# Computed values of mean nearest-neighbour distance, density and lattice parameter c for crystals with the hcp structure

The table below lists the mean nearest-neighbour distance, density and lattice parameter c of 12 crystals with the hcp structure, as calculated with MACE-MPA-0 in MACE.

```
crystal  mean nearest-neighbour distance (Å)  density (g/cm³)  c (Å)
Li                                     3.037              0.6  4.947
Ca                                     3.914              1.6  6.410
Be                                     2.195              1.9  3.538
Al                                     2.830              2.7  4.745
Zr                                     3.196              6.5  5.189
Zn                                     2.652              7.2  4.985
Gd                                     3.572              7.9  5.784
Co                                     2.476              9.0  4.026
Bi                                     3.539             11.0  5.839
Ta                                     2.892             16.2  5.126
W                                      2.759             18.4  5.044
Ir                                     2.727             22.1  4.487
```

The highest density in the table is found for Ir, at 22.1 g/cm³, and the lowest density for Li, at 0.6 g/cm³. When the density is compared with the mean nearest-neighbour distance, no consistent pattern is found for these crystals.